The table lists the change in volume per atom and substitution energy of 14 point defects in crystals that contain molybdenum, calculated with PBE in the unnamed code.

```
crystal    crystal structure                                                                 defect  change in volume (%)  substitution energy (eV)
MoSiC2                P6_3mc                                             Sb-doped, cell of 32 atoms                  2.60                      2.89
ZrWMo2Si4               Pmm2                                             Sc-doped, cell of 32 atoms                  1.15                     -1.12
WMoO6                   P4mm                                             Ta-doped, cell of 32 atoms                  0.60                     -1.39
W3MoSi8                 Cmmm                                             Ga-doped, cell of 36 atoms                  0.49                      0.57
W2Mo5                   C2/m                                             Ta-doped, cell of 28 atoms                  0.44                     -0.53
Ba2ZnMoO6              Fm-3m                                              N-doped, cell of 40 atoms                  0.43                      4.87
TaWMoN3                   R3  Nb-doped, +0.75% biaxial strain in the (0001) plane, cell of 24 atoms                  0.12                     -2.21
Al10WMo                 P312                                             Ge-doped, cell of 48 atoms                  0.08                      0.57
TaMoC2                 P-6m2                                              O-doped, cell of 48 atoms                 -0.11                     -3.47
Mo3B                    Cmcm                                              N-doped, cell of 24 atoms                 -0.68                      1.22
Mo                       bcc                                             Cr-doped, cell of 32 atoms                 -0.74                      0.33
W2MoSi6                 Fmmm                                             Cr-doped, cell of 27 atoms                 -1.21                      0.16
HfMoSi2C4               P3m1                                             Fe-doped, cell of 32 atoms                 -1.84                      0.03
Ga2MoO6             P4_2/mnm                                             Si-doped, cell of 36 atoms                 -2.04                     -2.31
```

The highest substitution energy in the set belongs to N-doped Ba2ZnMoO6, at 4.87 eV, while O-doped TaMoC2 has the lowest substitution energy, at -3.47 eV. Ordering the crystals by change in volume per atom does not produce a recognizable trend in the substitution energy.

All defects are treated as neutral, with energies given for atoms exchanged with the pure elements.